### Calculated values of densities of states near the Fermi level for crystals of two elements

For 14 crystals of two elements, the table gives the densities of states near the Fermi level as we calculate them with revPBE, using SIESTA. All structures have already been relaxed with PBEsol, and we use them as they are. We take the mean atomic mass from the formula, not from the calculations.

| crystal | structure | mean atomic mass (u) | DOS within 0.2 eV of the Fermi level (states/eV per atom) |
|---|---|---|---|
| YSb | rock salt | 105.33 | 0.14 |
| HfN | WC type | 96.25 | 0.75 |
| Rh3Si2 | P-3m1 | 72.98 | 0.25 |
| NiCu | C2/m | 61.12 | 1.04 |
| HfZn2 | cubic Laves | 103.08 | 1.11 |
| CrTe | NiAs type | 89.80 | 0.61 |
| Pd2Si | P-62m | 80.31 | 0.20 |
| MnNi | CsCl type | 56.82 | 0.74 |
| TaCo3 | Cu3Au type | 89.44 | 0.96 |
| Be3In | P-6m2 | 35.46 | 0.29 |
| SnS | P4_2/mmc | 75.38 | 0.48 |
| WP | WC type | 107.41 | 0.37 |
| VO2 | P4_2/mnm | 27.65 | 0.47 |
| Mn2B | I4/mcm | 40.23 | 0.80 |

In this table, mean atomic mass and density of states near the Fermi level show no clear relation. Of all entries, HfZn2 shows the highest density of states near the Fermi level (1.11 states/eV per atom) and YSb the lowest density of states near the Fermi level (0.14 states/eV per atom).